Using PBEsol as implemented in VASP, we computed the densities of 12 crystals of space group R-3m. The table below summarizes these values. The mean atomic mass listed here is fixed by the formula and is therefore not an outcome of the calculations.

| crystal | mean atomic mass (u) | density (g/cm³) |
|---|---|---|
| Ag4Au | 126 | 12.51 |
| Zr7Co6 | 76 | 8.10 |
| Ba2AgClO2 | 75 | 4.95 |
| Li4AlAgPt2 | 69 | 8.74 |
| Cu2SeO | 56 | 7.51 |
| PdRuSi4 | 53 | 5.80 |
| Ni4PtSi10 | 47 | 5.75 |
| Al4Ni2Rh | 47 | 5.80 |
| Ti3Nb2N5 | 40 | 6.78 |
| Al2AsCNO | 28 | 4.16 |
| MgMnO2 | 28 | 4.58 |
| MgO2 | 19 | 3.12 |

As a rule, though not without exceptions, a higher mean atomic mass goes along with a higher density in this set. The trend does not hold for Ba2AgClO2 and Ti3Nb2N5. Although the mean atomic mass of Ba2AgClO2, 75 u, is higher than that of Ti3Nb2N5, 40 u, its density is lower, at 4.95 g/cm³ against 6.78 g/cm³. In Ba2AgClO2 the volume per atom is 25.140 Å³, while in Ti3Nb2N5 it is 9.786 Å³. This difference accounts for the lower density of Ba2AgClO2, even though its atoms are heavier. Of the entries, 3 crystals contain silver, and their mean density is 8.73 g/cm³, whereas the remaining crystals average 5.73 g/cm³. The values of the density span from 3.12 g/cm³, found for MgO2, to 12.51 g/cm³, found for Ag4Au.